The table below lists ionisation energy, mean nearest-neighbour distance and minimum direct gap for 14 single layers, all calculated with optB88-vdW in CP2K.

```
crystal,ionisation energy (eV),mean nearest-neighbour distance (Å),minimum direct gap (eV)
BN,6.00,1.4493,4.77
SnO2,8.87,2.1348,2.77
Bi4BrCl3O4,7.91,2.6206,2.56
ZrIN,5.46,2.4737,1.86
GaSe,6.06,2.4985,1.83
WMoS4,6.09,2.4181,1.71
PbO2,8.60,2.2558,1.51
InSe,6.21,2.6907,1.49
InTe,5.61,2.8623,1.43
BiSb3S6,6.46,2.6800,1.29
BiSb3Se6,5.93,2.8556,1.04
BiSb3Te6,5.31,3.0755,1.02
SrBiS2F,5.44,2.5775,0.94
SbAsTe2Se,5.16,2.9405,0.93
```

The largest mean nearest-neighbour distance in the table belongs to BiSb3Te6, at 3.0755 Å, and the smallest to BN, at 1.4493 Å. In most cases a larger minimum direct gap goes along with a smaller mean nearest-neighbour distance. Bi4BrCl3O4 goes against this: its minimum direct gap is larger than that of PbO2 (2.56 eV against 1.51 eV), yet its mean nearest-neighbour distance is larger (2.6206 Å against 2.2558 Å). Another exception is InTe compared with SrBiS2F. InTe has the larger minimum direct gap (1.43 eV against 0.94 eV), yet its mean nearest-neighbour distance of 2.8623 Å is larger than the 2.5775 Å of SrBiS2F.